Values of electron affinity, ionisation energy and band gap across single layers that contain tellurium

What follows are 9 single layers that contain tellurium with their electron affinity, ionisation energy and band gap. Every value comes from our own LDA calculations in GPAW 26.7.0. We did not relax the structures again here. They come from an earlier relaxation with PBE.

\begin{tabular}{lrrr}
\hline
crystal & electron affinity (eV) & ionisation energy (eV) & band gap (eV) \\
\hline
WMoTe2S2 & 3.986 & 5.213 & 1.226 \\
Bi2Sb4Te3Se6 & 5.161 & 5.786 & 0.625 \\
Sc2Sb2Te3SeS2 & 4.946 & 5.642 & 0.696 \\
Bi2Sb2Te3SeS2 & 5.106 & 5.659 & 0.554 \\
Sb2Te3 & 4.256 & 4.987 & 0.730 \\
CrMoGe2Te6 & 5.140 & 5.195 & 0.000 \\
Bi2As4Te3Se6 & 5.150 & 5.772 & 0.622 \\
GaTe & 3.897 & 5.233 & 1.336 \\
Bi5SbTe9 & 4.818 & 5.577 & 0.759 \\
\hline
\end{tabular}

The band gap ranges from 0.000 eV for CrMoGe2Te6 up to 1.336 eV for GaTe. There is a rough trend in the table: a larger band gap mostly comes with a smaller electron affinity. Take Bi2Sb4Te3Se6 (band gap 0.625 eV, electron affinity 5.161 eV) and Bi2Sb2Te3SeS2 (band gap 0.554 eV, electron affinity 5.106 eV). The first has the larger band gap, but its electron affinity is larger, which goes against the trend.